For 11 crystals with the rock-salt structure, the table gives the minimum direct gap, density and lattice parameter a that r2SCAN+rVV10 calculations in VASP yield. The formula alone fixes the mean atomic mass, so this column does not depend on the calculations.

```
crystal  mean atomic mass (u)  minimum direct gap (eV)  density (g/cm³)  a (Å)
GeTe                      100                     0.15              6.3  5.953
LuN                        94                     1.17             12.0  4.714
SrTe                      108                     2.83              4.8  6.678
CaSe                       60                     3.41              3.8  5.920
CaS                        36                     3.60              2.6  5.680
CaO                        28                     4.53              3.4  4.795
NaBr                       51                     5.03              3.4  5.886
LiBr                       43                     5.91              3.6  5.439
AlN                        20                     6.65              4.2  4.030
LiCl                       21                     7.35              2.2  5.075
LiF                        13                    10.38              2.7  3.972
```

The mean atomic mass and the lattice parameter a tend to rise together: a higher mean atomic mass usually comes with a larger lattice parameter a. The tendency does not hold for LuN and CaS. Although LuN has a higher mean atomic mass (94 u against 36 u), its lattice parameter a is smaller than that of CaS (4.714 Å against 5.680 Å). The smallest lattice parameter a belongs to LiF (3.972 Å), the largest lattice parameter a to SrTe (6.678 Å).